Below are 13 crystals that contain silver with their volume per atom, minimum direct gap and density. The values come from calculations with r2SCAN, run in VASP.

| crystal | structure | volume per atom (Å³) | minimum direct gap (eV) | density (g/cm³) |
|---|---|---|---|---|
| CuAgHgSiS4 | I-4 | 20.7 | 0.6 | 5.3 |
| TaAgO3 | Fd-3m | 14.2 | 1.9 | 7.9 |
| Na4Ag4Te2SeS | I4mm | 23.1 | 0.6 | 5.3 |
| Ag3SI | R3 | 23.6 | 1.4 | 6.8 |
| Ag3PS4 | I-42m | 21.6 | 1.7 | 4.6 |
| CrAg2O4 | Cmcm | 13.8 | 1.2 | 5.7 |
| ScTi2AgO6 | I-42m | 10.8 | 2.1 | 5.3 |
| AgBiO2 | P4mm | 15.4 | 1.0 | 9.4 |
| Ta8Ag2O21 | C2/m | 11.3 | 2.6 | 9.4 |
| AgInTe2 | P-4m2 | 34.0 | 0.2 | 5.8 |
| AlAgW2O8 | P2/c | 11.5 | 2.5 | 7.6 |
| Ag2Te | Cmcm | 26.7 | 0.6 | 7.1 |
| Rb2InAgCl6 | Fm-3m | 28.2 | 1.5 | 3.6 |

Most pairs of crystals follow one pattern. The one with the larger volume per atom has the smaller minimum direct gap. One exception is Rb2InAgCl6 against CuAgHgSiS4. Rb2InAgCl6 has the larger volume per atom (28.2 Å³ against 20.7 Å³), but its minimum direct gap is larger: 1.5 eV against 0.6 eV. Ag3PS4 and CrAg2O4 likewise do not follow the tendency. With 21.6 Å³, the volume per atom of Ag3PS4 is larger than the 13.8 Å³ of CrAg2O4. Its minimum direct gap of 1.7 eV is nonetheless larger than 1.2 eV. The volume per atom ranges from 10.8 Å³ for ScTi2AgO6 to 34.0 Å³ for AgInTe2. The 6 crystals that contain oxygen have a mean volume per atom of 12.8 Å³. The rest average 25.4 Å³.